Calculated Poisson's ratio, maximum zone-centre phonon frequency without LO shift and elastic constant C44 (method SevenNet-0, code SevenNet 0.13.0) are tabulated for 10 crystals of three elements.

| crystal | structure | Poisson's ratio | max. phonon at Γ, no LO shift (cm⁻¹) | C44 (GPa) |
|---|---|---|---|---|
| Cu3AgO2 | R-3m | 0.43 | 578.03 | 4 |
| PdPtTe2 | P-3m1 | 0.46 | 104.52 | 7 |
| Ag6Si2B | P-62m | 0.46 | 356.22 | 8 |
| Ga5InSb6 | R3 | 0.33 | 179.81 | 14 |
| Ti2Si3C5 | P3m1 | 0.37 | 840.64 | 31 |
| Mg5SeS4 | I4/mmm | 0.29 | 295.98 | 41 |
| MgZn4O5 | I-4m2 | 0.36 | 590.18 | 64 |
| Hf2Nb2C3 | I4/mmm | 0.31 | 663.89 | 74 |
| TaNbN2 | P-62m | 0.30 | 603.35 | 146 |
| Hf2TiC3 | P-3m1 | 0.26 | 645.26 | 169 |

Splitting the table into the 3 crystals that contain carbon and the rest gives mean Poisson's ratios of 0.31 and 0.38. Across the table, the elastic constant C44 largely falls as the Poisson's ratio rises. Compare Hf2Nb2C3 and Mg5SeS4: Poisson's ratio 0.31 and 0.29, elastic constant C44 74 GPa and 41 GPa. Despite the higher Poisson's ratio, Hf2Nb2C3 has the higher elastic constant C44.